Calculations with EAM in LAMMPS gave the volume per atom and elastic constant C33 shown here. The set covers 8 crystals of space group I4/mmm that contain aluminium. The column of mean atomic mass needs no calculation. The formula fixes it.

| crystal | volume per atom (Å³) | C33 (GPa) | mean atomic mass (u) |
|---|---|---|---|
| Al3Ag | 16.7 | 122.15 | 47 |
| AlAg8 | 17.0 | 121.53 | 99 |
| AlPd7 | 14.9 | 202.81 | 96 |
| Al4CoNi2Pt | 13.5 | 174.59 | 60 |
| Al4Pt | 15.8 | 119.33 | 61 |
| AlCu8 | 12.0 | 175.27 | 59 |
| Al2CoNi | 11.5 | 257.75 | 43 |
| ZrAl3 | 18.5 | 66.67 | 43 |

Top of the range in elastic constant C33: Al2CoNi, 257.75 GPa. Bottom: ZrAl3, 66.67 GPa. In most cases, where the volume per atom is larger, the elastic constant C33 is lower. Not all pairs follow the trend. Al3Ag has a larger volume per atom than Al4Pt (16.7 Å³ vs. 15.8 Å³). Its elastic constant C33 is higher, though: 122.15 GPa vs. 119.33 GPa.